Calculated elastic constant C11 and maximum zone-centre phonon frequency without LO shift for crystals of space group P-4

I ran PET-MAD-S 1.6 calculations in UPET for 12 crystals of space group P-4, and the table gives their elastic constant C11 and maximum zone-centre phonon frequency without LO shift. The mean atomic mass in the table is not a result of the calculations. It follows from the formula of each crystal.

\begin{tabular}{lrrr}
\hline
crystal & C11 (GPa) & mean atomic mass (u) & max. phonon at Γ, no LO shift (cm⁻¹) \\
\hline
TlCuSeS & 76.5 & 94.74 & 289.0 \\
Ge3SnSe8 & 33.2 & 80.70 & 298.1 \\
InCuSeS & 78.7 & 72.35 & 306.5 \\
Pd8PI & 166.0 & 100.92 & 321.4 \\
GaCuSeS & 95.6 & 61.08 & 337.6 \\
AlCuSeS & 98.4 & 50.39 & 427.2 \\
Si3SnSe8 & 40.9 & 69.56 & 462.2 \\
Ta3VS10 & 83.9 & 65.31 & 484.6 \\
AlGa3In4N8 & 226.8 & 50.47 & 695.0 \\
Sc4AlGa3N8 & 213.2 & 33.00 & 714.1 \\
Y4AlGa3N8 & 269.4 & 43.99 & 715.1 \\
Ta3VO10 & 139.0 & 53.84 & 1012.1 \\
\hline
\end{tabular}

Crystals with a higher maximum zone-centre phonon frequency without LO shift mostly have a higher elastic constant C11 as well. Against this trend, Ta3VS10 has an elastic constant C11 of 83.9 GPa, which is lower than the 166.0 GPa of Pd8PI, although its maximum zone-centre phonon frequency without LO shift of 484.6 cm⁻¹ is higher than the 321.4 cm⁻¹ of Pd8PI. The same kind of exception appears when I compare Ta3VO10 with AlGa3In4N8. The maximum zone-centre phonon frequency without LO shift of Ta3VO10 is 1012.1 cm⁻¹ and that of AlGa3In4N8 is 695.0 cm⁻¹, so Ta3VO10 has the higher maximum zone-centre phonon frequency without LO shift. Even so, the elastic constant C11 of Ta3VO10 (139.0 GPa) is lower than that of AlGa3In4N8 (226.8 GPa). The highest elastic constant C11 in the table belongs to Y4AlGa3N8 (269.4 GPa), the lowest to Ge3SnSe8 (33.2 GPa).